# Films that contain silicon: computed work function and surface energy

Listed here are the work function and surface energy of 8 films that contain silicon. All values were obtained from PBEsol calculations run in GPAW.

\begin{tabular}{lrrrr}
\hline
crystal & crystal structure & film & work function (eV) & surface energy (J/m²) \\
\hline
Co4SiGe3(010) & Cm & 9.1 Å & 4.927 & 1.99 \\
SiGe2C(100) & Pmn2\_1 & 6.2 Å & 4.440 & 1.35 \\
SiGePbC(11-20) & R3m & 7.6 Å & 4.291 & 0.92 \\
Si2GeC(110) & I-42d & 5.3 Å & 4.720 & 1.48 \\
ZrTiSi2(010) & Pmn2\_1 & 6.7 Å & 2.739 & 2.65 \\
HfTaSi2(11-20) & R-3m & 7.3 Å & 4.487 & 2.02 \\
NbSiGeC(11-20) & P3m1 & 3.7 Å & 3.536 & 1.39 \\
TiNbSi4(100) & Amm2 & 3.5 Å & 4.700 & 2.27 \\
\hline
\end{tabular}

The values of work function show no clear dependence on surface energy here. In terms of surface energy, ZrTiSi2(010) comes out on top with 2.65 J/m², and SiGePbC(11-20) at the bottom with 0.92 J/m².